# The volume per atom and formation energy of crystals of four elements

The table below holds 15 crystals of four elements. Its columns give the volume per atom and formation energy. The values come from calculations with MACE-MPA-0 in MACE.

```
crystal,volume per atom (Å³),formation energy (eV/atom)
SrMg2FeH8 (P-3m1),9.57,-0.444
MnFe2Co2Ni7 (Pmmm),11.27,-0.067
ZrHf2TiN4 (Pmm2),11.39,-1.771
Zr3NbC2N2 (R-3m),12.17,-1.260
CoPtW2P2 (Pmn2_1),13.44,-0.235
VMo3Si4Ge4 (Imm2),14.18,-0.305
ZrTaPb2O6 (Fm-3m),14.28,-2.403
Sr4MgTi3O10 (Cm),14.38,-3.011
Sr2NbPbO6 (P4/mmm),15.39,-2.374
CaHfCu7Hg3 (Pm),17.10,0.000
MnAg2SnS4 (I-42m),23.90,-0.350
CsAlSO (Imma),24.37,-1.896
Mg2SiGeAs4 (I-4),24.77,-0.292
GaIn2Sb2As (Cm),31.75,-0.169
LiY3Te2S3 (P-62m),39.25,-1.353
```

LiY3Te2S3 has the largest volume per atom here, 39.25 Å³. SrMg2FeH8 has the smallest, 9.57 Å³. There is no clear tendency linking the formation energy to the volume per atom here. Among the crystals that contain sulfur, 3 in all, the mean volume per atom is 29.17 Å³. Among the remaining ones it is 15.81 Å³.